Calculations with PBE0@PBE in GPAW 26.7.0 provide the minimum direct gaps of 9 crystals that contain molybdenum, which are set out in the table below. The calculations start from crystal structures that had already been relaxed with rVV10. Unlike the other columns, the mean atomic mass is not calculated but simply follows from the formula of each crystal.

| crystal | structure | minimum direct gap (eV) | mean atomic mass (u) |
|---|---|---|---|
| WMo3O12 | Pm | 4.62 | 41.5 |
| WMoO6 | Pm | 4.65 | 47.0 |
| MoS2 | P6_3/mmc | 2.85 | 53.4 |
| W3MoS8 | P-6m2 | 2.73 | 75.3 |
| MoSe2 | P6_3/mmc | 2.55 | 84.6 |
| MoTe2 | R3m | 2.17 | 117.0 |
| MoTe2 | P6_3/mmc | 2.07 | 117.0 |
| WMoTe4 | Pmma | 1.93 | 131.7 |
| W3MoTe8 | P-6m2 | 1.98 | 139.0 |

Within this set, WMoO6 has the largest minimum direct gap, at 4.65 eV, whereas WMoTe4 has the smallest minimum direct gap, at 1.93 eV. Looking across the table, the mean atomic mass is mostly lower where the minimum direct gap is larger, even if this does not hold for every pair of crystals. The comparison between WMoO6 and WMo3O12 does not fit this picture. The minimum direct gap of WMoO6 is 4.65 eV, larger than the 4.62 eV of WMo3O12, but the mean atomic mass of WMoO6 is higher, at 47.0 u compared with 41.5 u. Each step down the group in the series MoS2 2.85 eV, MoSe2 2.55 eV, MoTe2 (P6_3/mmc) 2.07 eV brings a decrease in the minimum direct gap.